Calculated electronic permittivity, maximum zone-centre phonon frequency without LO shift and minimum optical phonon frequency of crystals of space group P6_222

This table collects 9 crystals of space group P6_222 together with their electronic permittivity, maximum zone-centre phonon frequency without LO shift and minimum optical phonon frequency. The values come from calculations with PBEsol, run in VASP. You do not need a calculation for the mean atomic mass: it comes straight from the formula.

| crystal | electronic relative permittivity | max. phonon at Γ, no LO shift (cm⁻¹) | min. optical phonon at Γ (cm⁻¹) | mean atomic mass (u) |
|---|---|---|---|---|
| CdF2 | 1.758 | 546.1 | -39.1 | 50.14 |
| ZnS | 7.861 | 335.5 | 50.2 | 48.72 |
| GeO2 | 2.776 | 1005.5 | -109.8 | 34.88 |
| ZnF2 | 1.783 | 607.1 | -41.6 | 34.46 |
| TiO2 | 3.663 | 975.3 | -29.6 | 26.62 |
| MgF2 | 1.507 | 633.7 | 14.8 | 20.77 |
| SiO2 | 2.370 | 1179.2 | -65.1 | 20.03 |
| BeF2 | 1.758 | 869.9 | -45.9 | 15.67 |
| CO2 | 3.330 | 1243.3 | -244.7 | 14.67 |

As a general tendency, the maximum zone-centre phonon frequency without LO shift is lower where the minimum optical phonon frequency is higher. The trend is not followed by TiO2 and ZnF2. The minimum optical phonon frequency of TiO2 is higher (-29.6 cm⁻¹, against -41.6 cm⁻¹ for ZnF2), while the maximum zone-centre phonon frequency without LO shift of TiO2, at 975.3 cm⁻¹, is higher than the 607.1 cm⁻¹ of ZnF2.

If you spot a negative number among the phonon frequencies below, read it as an imaginary frequency. Imaginary frequencies mean the structure is not stable in the form shown.